## Calculated defect formation energy, outward shift of the neighbours and maximum shift of a host atom for point defects in crystals that contain silver

Listed here are 9 point defects in crystals that contain silver together with their defect formation energy, outward shift of the neighbours and maximum shift of a host atom. The values come from PET-OMAD-S calculations run in UPET 0.3.1.

\begin{tabular}{lrrrrr}
\hline
crystal & crystal structure & defect & defect formation energy (eV) & mean outward shift of neighbours (Å) & max. shift of a host atom (Å) \\
\hline
Al9CuAgIr & P4mm & Ir-on-Al antisite (next to 4 Ag and 8 Al), cell of 24 atoms & -1.8 & -0.1 & 0.130 \\
YAgAu4 & F-43m & Y-on-Au antisite, cell of 24 atoms & -0.3 & 0.0 & 1.037 \\
Cu3Ag & Cu3Au type & Cu-on-Ag antisite, cell of 32 atoms & -0.3 & -0.1 & 0.054 \\
CaHfAg2Sn4 & P4/mmm & Ca-on-Sn antisite, cell of 32 atoms & -0.2 & 0.0 & 0.212 \\
Cu8Ag3AuSn4 & Cm & Au-on-Ag antisite (next to 2 Ag, 1 Au, 5 Cu and 4 Sn), cell of 32 atoms & -0.2 & 0.0 & 0.049 \\
Al9CuAg2 & P4/mmm & Al vacancy (site 3 of 4), cell of 23 atoms & 0.3 & -0.1 & 0.305 \\
ZnAg & CsCl type & Ag vacancy, cell of 31 atoms & 0.7 & -0.2 & 0.153 \\
Li3Ag & Fm-3m & Ag vacancy, cell of 31 atoms & 0.8 & -0.1 & 0.199 \\
Nb3Ag & P2/m & Nb vacancy (site 1 of 2), cell of 31 atoms & 1.9 & 0.0 & 0.111 \\
\hline
\end{tabular}

The maximum shift of a host atom ranges from 0.049 Å for the Au-on-Ag antisite in Cu8Ag3AuSn4 to 1.037 Å for the Y-on-Au antisite in YAgAu4. Knowing the defect formation energy of a crystal here says little about its maximum shift of a host atom. The defects here carry no charge, and the energies assume exchange of atoms with the pure elements.